**Results for crystals that contain nitrogen: density, formation energy and volume per atom**

Below are 15 crystals that contain nitrogen with their density, formation energy and volume per atom. The values come from calculations with PET-OMat-S+D3(BJ), run in UPET 0.3.1. The mean atomic mass needs no calculation. The formula alone fixes it.

| crystal | density (g/cm³) | mean atomic mass (u) | formation energy (eV/atom) | volume per atom (Å³) |
|---|---|---|---|---|
| AlB7N8 (Imm2) | 2.39 | 13.4 | −1.066 | 9.314 |
| Si3N4 (P31c) | 3.18 | 20.0 | −1.279 | 10.477 |
| Ti3SnN4Cl4 (Cmm2) | 3.70 | 38.3 | −1.339 | 17.226 |
| ScN (WC type) | 4.24 | 29.5 | −1.602 | 11.544 |
| HfSi5N8 (Pm) | 4.48 | 30.8 | −1.211 | 11.408 |
| YAl5N6 (P-3m1) | 4.65 | 25.7 | −1.357 | 9.164 |
| GaAlN2 (P3m1) | 4.73 | 31.2 | −1.080 | 10.953 |
| SiGe3Sn2N8 (Pm) | 5.33 | 42.5 | −0.182 | 13.261 |
| ScAl2Ga2N5 (P1) | 5.45 | 30.8 | −1.013 | 9.397 |
| YAlIn2N4 (P1) | 5.66 | 50.2 | −0.764 | 14.720 |
| ZnInSiN3 (Cc) | 5.82 | 41.7 | −0.610 | 11.905 |
| GaN (wurtzite) | 6.04 | 41.9 | −0.619 | 11.515 |
| ZnCdBrN (R3m) | 6.78 | 67.9 | −0.142 | 16.624 |
| MgPbN2 (R-3m) | 8.68 | 64.9 | 0.057 | 12.406 |
| Hf3N4 (Fd-3m) | 10.74 | 84.5 | −1.814 | 13.059 |

Where the volume per atom is larger, the mean atomic mass is mostly higher as well. One exception is Ti3SnN4Cl4 against MgPbN2. Ti3SnN4Cl4 has the larger volume per atom (17.226 Å³ against 12.406 Å³), but its mean atomic mass is lower: 38.3 u against 64.9 u.